### Status of the ionisation energy, minimum direct gap and electron affinity calculations for films with (001) faces

In this round I calculated ionisation energy, minimum direct gap and electron affinity for 11 films with (001) faces using GPAW with HSE06@PBE, and I list the values here. For the structures I used geometries previously relaxed with r2SCAN.

| crystal | crystal structure | film | ionisation energy (eV) | minimum direct gap (eV) | electron affinity (eV) |
|---|---|---|---|---|---|
| Li4PH(001) | I4_1/a | 9.0 Å | 3.8 | 2.367 | 1.66 |
| Cs3HF2(001) | Immm | 12.8 Å | 3.9 | 3.921 | 0.64 |
| PbSe(001) | rock salt | 6.2 Å | 4.8 | 1.889 | 2.93 |
| ZnSb(001) | Pbca | 12.1 Å | 4.8 | 1.095 | 4.10 |
| Si3Ge2(001) | C2/m | 10.7 Å, H-capped | 5.2 | 1.968 | 3.30 |
| RbBSe3(001) | P2_1/c | 5.9 Å | 5.2 | 2.599 | 2.66 |
| NaSbO2(001) | C2/c | 6.6 Å | 5.5 | 2.804 | 2.86 |
| BaO2(001) | I4/mmm | 13.5 Å | 5.7 | 4.051 | 1.67 |
| CsI3(001) | Pnma | 5.2 Å | 6.7 | 3.023 | 3.68 |
| SiO2(001) | C2/c | 10.3 Å | 8.1 | 3.966 | 4.09 |
| SiGeO4(001) | P2/c | 4.7 Å | 9.1 | 5.865 | 3.21 |

Broadly, a crystal with a higher ionisation energy also has a larger minimum direct gap in these results. The trend fails for Si3Ge2(001) and Cs3HF2(001). Si3Ge2(001) leads in ionisation energy, 5.2 eV to 3.9 eV, and yet its minimum direct gap of 1.968 eV is smaller than the 3.921 eV of Cs3HF2(001). Among these results, ZnSb(001) has the smallest minimum direct gap (1.095 eV) and SiGeO4(001) the largest minimum direct gap (5.865 eV). For the 4 entries that contain oxygen, I get a mean minimum direct gap of 4.171 eV. The other crystals give a mean of 2.409 eV.